## Worked example: the band gaps of crystals of three elements

The following table gives calculated values for the band gaps of 10 crystals of three elements. The calculations were carried out in GPAW 26.7.0 with SCAN. The crystal structures used here had previously been relaxed with r2SCAN. The column of mean atomic masses requires no calculation of this kind, since it is determined by the formula alone.

\begin{tabular}{lrrr}
\hline
crystal & structure & mean atomic mass (u) & band gap (eV) \\
\hline
MgSc2C2 & P-6m2 & 27.6 & 0.3 \\
LiMgGa2 & P2/m & 42.7 & 0.0 \\
GaAl3As4 & Pm & 56.3 & 1.5 \\
CsGeCl3 & R3m & 62.4 & 2.3 \\
LiIn2Ge & Heusler & 77.3 & 0.0 \\
Ca3SiO & Pm-3m & 32.9 & 0.2 \\
MgZnO2 & Pm & 30.4 & 2.1 \\
ZrTiN2 & P-6m2 & 41.8 & 0.0 \\
NbRuP & half-Heusler & 75.0 & 0.5 \\
HgZnTe2 & P4/mmm & 130.3 & 0.0 \\
\hline
\end{tabular}

Knowing the mean atomic mass of a crystal in this table does not allow a reliable guess at its band gap.